This memo reports lattice parameter b, band gap, lattice parameter c and mean nearest-neighbour distance for 6 crystals of space group P2/c. All values come from BLYP calculations in SIESTA.

```
crystal  b (Å)  band gap (eV)  c (Å)  mean nearest-neighbour distance (Å)
ScTaO4    5.82          3.864  5.198                                 1.98
HfTiO4    5.56          2.730  5.878                                 1.98
ZrTiO4    5.58          2.664  5.921                                 1.98
LuTaO4    5.85          4.170  5.313                                 2.00
YTaO4     5.63          3.933  5.385                                 2.00
LaTaO4    5.85          3.792  5.579                                 2.03
```

ZrTiO4 has the largest lattice parameter c in the table, at 5.921 Å, and ScTaO4 the smallest, at 5.198 Å. The band gap and the lattice parameter c mostly move in opposite directions across the table. LuTaO4 and ScTaO4 go the other way. LuTaO4 has the larger band gap, 4.170 eV against 3.864 eV, and still its lattice parameter c is larger, 5.313 Å against 5.198 Å. Replacing one element by the next in its group raises the lattice parameter c each time: ScTaO4 5.198 Å, YTaO4 5.385 Å, LaTaO4 5.579 Å.